**Crystals that contain gold: volume per atom and density**

LAMMPS 22 Jul 2025 calculations with EAM gave the volume per atom and density of the 9 crystals that contain gold set out in the table. Unlike the other columns, the mean atomic mass is not a computed quantity but follows from the formula.

| crystal | volume per atom (Å³) | density (g/cm³) | mean atomic mass (u) |
|---|---|---|---|
| TiAu (CsCl type) | 18.1 | 11.2 | 122.4 |
| TaAu7 (Im-3m) | 17.6 | 18.4 | 195.0 |
| Ag3Au (Pmm2) | 17.0 | 12.7 | 130.1 |
| Au3Pt3W2 (P4mm) | 16.8 | 19.1 | 193.0 |
| Au3Pt3Mo2 (P4mm) | 16.4 | 17.3 | 171.0 |
| Ag3Au2Pt (C2) | 16.2 | 15.6 | 152.1 |
| CuAu3 (P4/mmm) | 15.4 | 17.6 | 163.6 |
| Ni5Au3 (I4/mmm) | 13.3 | 13.8 | 110.5 |
| Cu3Au (I4/mmm) | 13.2 | 12.2 | 96.9 |

The density is highest for Au3Pt3W2 (19.1 g/cm³) and lowest for TiAu (11.2 g/cm³). Taken across the table, the crystals with the higher density mostly show the higher mean atomic mass too. Compare Au3Pt3W2 and TaAu7. Although Au3Pt3W2 has the higher density (19.1 g/cm³, with 18.4 g/cm³ for TaAu7), its mean atomic mass is lower, at 193.0 u against 195.0 u. Although the atoms of TaAu7 are heavier than those of Au3Pt3W2, TaAu7 comes out less dense. The reason is volume per atom: 17.6 Å³ against 16.8 Å³. Of the crystals listed, 3 contain platinum. Their mean density is 17.3 g/cm³, whilst the others come to 14.3 g/cm³.